Values of volume per atom and density for a set of crystals of space group P2_1/c

For 15 crystals of space group P2_1/c, I calculated the volume per atom and density with CHGNet 0.3.0 in the chgnet package, and the results are in the table below. As for the mean atomic mass, that is taken from the formula rather than calculated.

```
crystal    mean atomic mass (u)  volume per atom (Å³)  density (g/cm³)
HfTiSi2                    70.6                 16.12             7.27
Ca2ScVO6                   27.2                 11.92             3.79
Sr2ZnWO6                   52.0                 13.11             6.59
Ca2VInO6                   34.2                 12.31             4.61
TaRuS4                     68.4                 17.40             6.52
Na2Zn2O3                   32.1                 13.36             3.99
LaCuTeS                    90.5                 23.94             6.28
La2MgTiO6                  44.6                 12.51             5.92
CrF2                       30.0                 13.66             3.65
ZrHfO4                     55.6                 13.02             7.09
TaNO                       70.3                 10.95            10.66
La2NiSnO6                  55.1                 13.30             6.88
TiGeO4                     30.7                 10.23             4.99
TiO2                       26.6                 10.21             4.33
OsSbSe                    130.3                 20.46            10.58
```

Of all the crystals here, LaCuTeS has the largest volume per atom (23.94 Å³) and TiO2 the smallest (10.21 Å³). Crystals with a larger volume per atom mostly have a higher mean atomic mass as well, though not in every case. Against this, CrF2 has a larger volume per atom than TaNO (13.66 Å³ against 10.95 Å³), while its mean atomic mass is lower: 30.0 u against 70.3 u. A mean volume per atom of 12.09 Å³ holds for the 10 crystals that contain oxygen, compared with 18.32 Å³ for the others.